The table below lists the minimum optical phonon frequency, Poisson's ratio and formation energy of 13 crystals that contain manganese, calculated with PET-OMat-S in UPET 0.3.1.

```
crystal      structure  min. optical phonon at Γ (cm⁻¹)  Poisson's ratio  formation energy (eV/atom)
Mn4P             Pm-3m                             −129           0.3517                       0.356
MnCrInCu          P4mm                              110           0.3211                       0.307
Mn2CdNi         P4/mmm                              101           0.3035                       0.116
MnFe9PdPt           Pm                               75           0.3351                       0.035
MnFe2Co3Ni2       Pmmm                              147           0.2324                       0.007
MnFe2Co5Pt2       P4mm                               60           0.3100                      −0.043
MnCo2Ni4Pt        Pmm2                              117           0.2860                      −0.052
Mn2Co2N           Cmmm                              105           0.2718                      −0.120
MnNi2Pt3          P2/m                               72           0.2894                      −0.211
MnFe2Ni5Pt4       Pmmm                               72           0.2868                      −0.221
MnFePt2           Pmmm                               95           0.2981                      −0.285
MnRhS4          P2_1/c                              166           0.1869                      −0.529
Zr2MnMoB8         Pmmm                              139           0.1953                      −0.614
```

The highest formation energy in the table belongs to Mn4P (0.356 eV/atom), the lowest to Zr2MnMoB8 (−0.614 eV/atom). As a general tendency, a higher Poisson's ratio goes with a higher formation energy in this table. One exception: MnFePt2 has the higher Poisson's ratio (0.2981 against 0.2324 for MnFe2Co3Ni2), yet its formation energy (−0.285 eV/atom) is lower than that of MnFe2Co3Ni2 (0.007 eV/atom). Mn2CdNi and MnFePt2 have nearly the same Poisson's ratio (0.3035 and 0.2981) but clearly different formation energies (0.116 eV/atom and −0.285 eV/atom).

Imaginary phonon frequencies are reported in this table as negative values. A structure with one or more of them is not stable in this form.